## Table of density of states near the Fermi level and work function for films with (100) faces

Listed below are the density of states near the Fermi level and work function of 10 films with (100) faces. All values were calculated with SCAN using GPAW 26.7.0. The calculations were based on structures previously relaxed with PBEsol.

| crystal | crystal structure | film | DOS within 0.2 eV of the Fermi level (states/eV per atom) | work function (eV) |
|---|---|---|---|---|
| HfNi4W(100) | – | 8 Å, Ni at the surface | 0.8 | 5.0 |
| BaSi(100) | Cmcm | 9.9 Å | 0.7 | 2.8 |
| Ti3VSi2(100) | – | 10 Å, V at the surface | 0.9 | 4.0 |
| HfNi2Pt2W(100) | – | 8 Å, Pt at the surface | 0.8 | 5.2 |
| HfCo2Si2(100) | I4/mmm | 7.4 Å | 0.8 | 4.7 |
| TiSi2(100) | Fddd | 6.0 Å | 0.6 | 4.0 |
| TiSi(100) | – | 10 Å, Si at the surface | 0.5 | 2.9 |
| Si5C(100) | Imm2 | 5.3 Å | 0.5 | 5.2 |
| PdPtSiGe(100) | Pmn2_1 | 5.4 Å | 0.5 | 4.8 |
| TiGaSb(100) | Fdd2 | 6.6 Å | 0.7 | 4.2 |

For these crystals, the density of states near the Fermi level shows no clear dependence on the work function. The 3 crystals that contain hafnium have a mean work function of 5.0 eV, the others one of 4.0 eV.